# Table of density, mean nearest-neighbour distance and density of states near the Fermi level for crystals with the cubic Laves structure

We calculate the density, mean nearest-neighbour distance and density of states near the Fermi level of 10 crystals with the cubic Laves structure with PBE in VASP, and the table below gives the results.

```
crystal  density (g/cm³)  mean nearest-neighbour distance (Å)  DOS within 0.2 eV of the Fermi level (states/eV per atom)
NaAg2              6.147                               2.9987                                                       0.29
CdAg2              8.976                               2.9390                                                       0.32
Ga2Pb              8.154                               3.0905                                                       0.44
YRh2               9.121                               2.8204                                                       0.59
LaNi2              8.491                               2.7571                                                       0.60
LuNi2             10.893                               2.6513                                                       0.66
SrZn2              5.218                               3.0745                                                       0.72
SrIr2             13.464                               2.8982                                                       1.06
ZrCd2              8.082                               3.0057                                                       1.38
ScAu2             12.284                               2.9165                                                       1.48
```

We see density and mean nearest-neighbour distance move in opposite directions in most rows: a crystal with a higher density usually has a smaller mean nearest-neighbour distance. The tendency does not hold for ScAu2 and LaNi2. Although ScAu2 has the higher density of the two, 12.284 g/cm³ against 8.491 g/cm³, its mean nearest-neighbour distance of 2.9165 Å is larger than the 2.7571 Å of LaNi2. Of all entries, Ga2Pb shows the largest mean nearest-neighbour distance (3.0905 Å) and LuNi2 the smallest mean nearest-neighbour distance (2.6513 Å).